## Table of change in volume per atom and substitution energy for gallium-doped crystals that contain tin

This section reports change in volume per atom and substitution energy of 11 gallium-doped crystals that contain tin, computed with PBEsol in VASP 6.6.1.

```
crystal    crystal structure                      defect  change in volume (%)  substitution energy (eV)
Si3Sn3N8                 P-6  Ga-doped, cell of 28 atoms                 2.349                     3.077
Si2SnN4                   Pm  Ga-doped, cell of 28 atoms                 1.639                     3.732
Si5GeSnC5               P3m1  Ga-doped, cell of 36 atoms                 1.238                     0.250
Si14GeSn               P-42m  Ga-doped, cell of 32 atoms                 0.387                     0.447
SiGeSn                 P-3m1  Ga-doped, cell of 24 atoms                 0.275                    −0.190
Si5Sn3                  P3m1  Ga-doped, cell of 32 atoms                 0.266                    −0.022
MgCu4Sn                F-43m  Ga-doped, cell of 24 atoms                −0.196                     0.832
Hf2SnC              P6_3/mmc  Ga-doped, cell of 32 atoms                −0.766                    −0.031
Si2GeSnC2               P3m1  Ga-doped, cell of 24 atoms                −0.808                    −0.098
Si3Sn                  P-4m2  Ga-doped, cell of 32 atoms                −1.498                    −0.088
Si3Ge3SnC               Pmm2  Ga-doped, cell of 32 atoms                −2.238                    −0.752
```

Of the crystals listed, Ga-doped Si3Sn3N8 has the largest change in volume per atom, at 2.349 %, and Ga-doped Si3Ge3SnC the smallest, at −2.238 %. A larger change in volume per atom mostly goes with a higher substitution energy in this set. The tendency does not hold for Ga-doped SiGeSn compared with Ga-doped Hf2SnC. With a larger change in volume per atom (0.275 %, against −0.766 % for Ga-doped Hf2SnC), Ga-doped SiGeSn has a lower substitution energy, −0.190 eV against −0.031 eV. Another case: with change in volume per atom values of 1.238 % for Ga-doped Si5GeSnC5 and −0.196 % for Ga-doped MgCu4Sn, Ga-doped Si5GeSnC5 has the larger change in volume per atom, while its substitution energy of 0.250 eV is lower than the value of 0.832 eV found for Ga-doped MgCu4Sn. The defects carry no charge, and the atoms added or removed are exchanged with the pure elements.